Below are the change in volume per atom and distance to the site's neighbours of 9 mercury-doped crystals that contain nitrogen. They were calculated with PBE. The program was the unnamed code.

```
crystal      crystal structure                                                             defect  change in volume (%)  mean distance to neighbours (Å)
Sc3InN4                   Pmm2  Hg-doped, +2% biaxial strain in the (001) plane, cell of 32 atoms                 0.887                             2.37
ScAlIn2N4                P-42m                                         Hg-doped, cell of 32 atoms                 3.147                             2.32
Al2Ga3In3N8                 Cm                                         Hg-doped, cell of 32 atoms                 3.104                             2.27
ScAl2In3N6                P31m                                         Hg-doped, cell of 36 atoms                 0.424                             2.27
AlGaIn2N4                  I-4                                         Hg-doped, cell of 32 atoms                 2.623                             2.26
Al2Ga3InN6               P-4m2                                         Hg-doped, cell of 48 atoms                 0.328                             2.25
AlGa2N3                 P6_3mc                                         Hg-doped, cell of 36 atoms                 2.297                             2.23
Al3Ga5N8                  P3m1                                         Hg-doped, cell of 48 atoms                 1.701                             2.23
Al2GaN3                     Cm                                         Hg-doped, cell of 36 atoms                 2.388                             2.22
```

In this table, the change in volume per atom and the distance to the site's neighbours show no clear relation. The largest distance to the site's neighbours belongs to Hg-doped Sc3InN4. The smallest distance to the site's neighbours belongs to Hg-doped Al2GaN3.